## A comparison of minimum direct gap and formation energy across crystals that contain barium

The following table lists 14 crystals that contain barium together with their minimum direct gap and formation energy, values that were obtained from LDA calculations carried out in VASP 6.6.1. Whereas the other quantities were calculated, the mean atomic mass is obtained directly from the formula of each crystal.

| crystal | structure | minimum direct gap (eV) | formation energy (eV/atom) | mean atomic mass (u) |
|---|---|---|---|---|
| BaCa2Sn3O9 | P4/mmm | 2.53 | -2.54 | 47.8 |
| Ba2Cl2O | Ibam | 3.07 | -2.89 | 72.3 |
| BaSeS | Cc | 0.95 | -1.46 | 82.8 |
| Ba2I2O | Ibam | 2.86 | -2.59 | 108.9 |
| BaCaSn2O6 | Fm-3m | 1.47 | -2.52 | 51.1 |
| Ba3Pb2 | P4_32_12 | 0.57 | -0.67 | 165.3 |
| Ba2HN | R-3m | 1.16 | -0.75 | 72.4 |
| BaCaHf2O6 | Fm-3m | 3.53 | -3.71 | 63.0 |
| Ba3TiO5 | I4/mcm | 2.53 | -3.24 | 60.0 |
| Ba2ZrHfO6 | Fm-3m | 3.27 | -3.75 | 64.0 |
| BaSr2Sn3O9 | P4/mmm | 2.16 | -2.62 | 54.2 |
| Ba2Br2O | Ibam | 3.05 | -2.79 | 90.1 |
| BaSrZr2O6 | Amm2 | 3.46 | -3.68 | 50.3 |
| Ba3Si2 | P4_32_12 | 0.45 | -0.48 | 93.6 |

Of all the crystals listed, BaCaHf2O6 shows the largest minimum direct gap (3.53 eV), while the smallest minimum direct gap belongs to Ba3Si2 (0.45 eV). As a rough tendency, rather than a strict rule, the minimum direct gap is smaller for those crystals whose formation energy is higher. An exception can be seen in Ba2Br2O compared with Ba3TiO5, since Ba2Br2O has a higher formation energy (-2.79 eV/atom as opposed to -3.24 eV/atom) but a larger minimum direct gap (3.05 eV as opposed to 2.53 eV). Each step down the group in the series Ba2Cl2O 3.07 eV, Ba2Br2O 3.05 eV, Ba2I2O 2.86 eV brings a decrease in the minimum direct gap.